### Computed minimum direct gaps for crystals of three elements

The table below lists the minimum direct gaps of 14 crystals of three elements, as calculated with revPBE in FLEUR MaX-R8.1. Prior to these calculations, all structures were relaxed with PBEsol. The values of mean atomic mass were taken from the formulas and are not outputs of the calculations.

| crystal | structure | minimum direct gap (eV) | mean atomic mass (u) |
|---|---|---|---|
| LiNbO3 | R-3c | 2.71 | 29.6 |
| AlCuCl4 | Cmmm | 1.41 | 38.7 |
| InAlN2 | R-3m | 2.38 | 42.5 |
| K2SnCl6 | Fm-3m | 2.55 | 45.5 |
| CaZn2P2 | P-3m1 | 1.17 | 46.6 |
| SrSb2O6 | P-31m | 3.45 | 47.5 |
| BaSb2O6 | P-31m | 3.40 | 53.0 |
| PbTiO3 | P4mm | 2.26 | 60.6 |
| PbTiO3 | cubic perovskite | 1.64 | 60.6 |
| GaInP2 | P-4m2 | 1.09 | 61.6 |
| In6AsP5 | P3m1 | 0.45 | 76.6 |
| Cd2SeS | R3m | 0.86 | 84.0 |
| Zn3CdTe4 | Cm | 1.16 | 102.4 |
| Cd3HgSe4 | Cm | 0.32 | 106.7 |

Of the crystals in the table, SrSb2O6 has the largest minimum direct gap, at 3.45 eV, and Cd3HgSe4 has the smallest, at 0.32 eV. The data indicate that minimum direct gap and mean atomic mass tend to move in opposite directions. A larger minimum direct gap is mostly accompanied by a lower mean atomic mass. One exception is BaSb2O6, compared with AlCuCl4. Although the minimum direct gap of BaSb2O6 is larger (3.40 eV against 1.41 eV), its mean atomic mass (53.0 u) is higher than that of AlCuCl4 (38.7 u). A second exception is given by SrSb2O6 and InAlN2. Of the two, the larger minimum direct gap belongs to SrSb2O6 (3.45 eV, against 2.38 eV for InAlN2), while its mean atomic mass of 47.5 u is nonetheless higher than the 42.5 u of InAlN2. For the 5 crystals in the table that contain oxygen, the mean minimum direct gap amounts to 2.69 eV. The remaining crystals average 1.27 eV. Despite closely similar values of minimum direct gap (1.17 eV for CaZn2P2, 1.16 eV for Zn3CdTe4), the mean atomic mass is 46.6 u for CaZn2P2 and 102.4 u for Zn3CdTe4.